For 9 films with (101) faces I calculated the work function and surface energy with r2SCAN, running the calculations in the unnamed code. The table lists the results.

| crystal | crystal structure | film | work function (eV) | surface energy (J/m²) |
|---|---|---|---|---|
| TiCu(101) | P4/nmm | 13.8 Å | 4.4 | 2.392 |
| CuO(101) | P4_2/mmc | 5.1 Å | 5.6 | 0.664 |
| CoSn2(101) | I4/mcm | 6.1 Å | 4.4 | 0.786 |
| Mg2Pt(101) | I4/mcm | 6.3 Å | 3.9 | 1.206 |
| VO2(101) | rutile | 7.2 Å | 5.1 | 1.053 |
| Zr2Rh(101) | I4/mcm | 8.4 Å | 3.7 | 1.823 |
| Ti5AlSb2(101) | I4/mcm | 6.9 Å | 3.8 | 1.705 |
| Cu2PS4(101) | I-42m | 13.8 Å | 5.9 | 0.279 |
| Sc3AlCu2(101) | P4/mmm | 6.1 Å | 3.7 | 1.651 |

In this table TiCu(101) reaches the highest surface energy, 2.392 J/m², while Cu2PS4(101) has the lowest surface energy, 0.279 J/m². Crystals with a higher surface energy mostly have a smaller work function. This does not hold for TiCu(101) and Sc3AlCu2(101): TiCu(101) has the higher surface energy of the two, 2.392 J/m² against 1.651 J/m², and still the larger work function, 4.4 eV against 3.7 eV.